## Calculated degree of spin polarisation near the Fermi level and maximum atomic spin moment of crystals of three elements

For 12 crystals of three elements, degree of spin polarisation near the Fermi level and maximum atomic spin moment were computed with VASP at the rev-vdW-DF2 level and are collected below. All structures had previously been relaxed at the PBEsol level. The formula alone determines the mean atomic mass listed in the table.

| crystal | degree of spin polarisation (%) | max. spin moment of an atom (μB) | mean atomic mass (u) |
|---|---|---|---|
| Co8PdRu (P2/m) | 39.5 | 1.693 | 68 |
| SrMn2As2 (P-3m1) | 1.1 | 2.312 | 69 |
| Fe2Ni3Pt3 (Pmmm) | 53.0 | 3.001 | 109 |
| NbCr4C5 (R-3m) | 34.5 | 1.395 | 36 |
| Mn2CuSn (Ama2) | 2.0 | 2.516 | 73 |
| LaMnSi (P4/nmm) | 62.0 | 1.805 | 74 |
| MgFeO3 (R-3) | 100.0 | 1.675 | 26 |
| Fe2Co3Ni3 (Pmmm) | 51.5 | 2.631 | 58 |
| SrMn2Sb2 (P-3m1) | 43.6 | 2.980 | 88 |
| SrMn2P2 (P-3m1) | 13.5 | 1.772 | 52 |
| Mn4AlGa3 (Pmmm) | 27.4 | 2.348 | 57 |
| CoRuSi2 (P2_1) | 10.6 | 0.508 | 54 |

Crystals with a higher mean atomic mass tend to have a larger maximum atomic spin moment as well. An exception is LaMnSi, whose mean atomic mass of 74 u exceeds that of Fe2Co3Ni3 (58 u), yet whose maximum atomic spin moment (1.805 μB) is smaller than that of Fe2Co3Ni3 (2.631 μB). Maximum atomic spin moment increases monotonically along SrMn2P2 1.772 μB, SrMn2As2 2.312 μB, SrMn2Sb2 2.980 μB, where a single element moves down its group. Maximum atomic spin moments range from 0.508 μB for CoRuSi2 to 3.001 μB for Fe2Ni3Pt3.